Calculated lattice parameter a and density of crystals with the cubic Laves structure that contain tantalum

The table lists the lattice parameter a and density of 9 crystals with the cubic Laves structure that contain tantalum, calculated with PBE in VASP 6.6.1.

```
crystal  a (Å)  density (g/cm³)
Ca2Ta     8.71              5.3
ZrTa2     7.88             12.3
Ta2Mo     7.61             13.8
TiTa2     7.71             11.9
Ta2Cr     7.65             12.3
LuTa2     8.07             13.6
TaSi2     6.96              9.4
Zr2Ta     7.99              9.5
Ta2Ga     7.75             12.3
```

Sorting by the density does not bring the lattice parameter a into any recognizable order.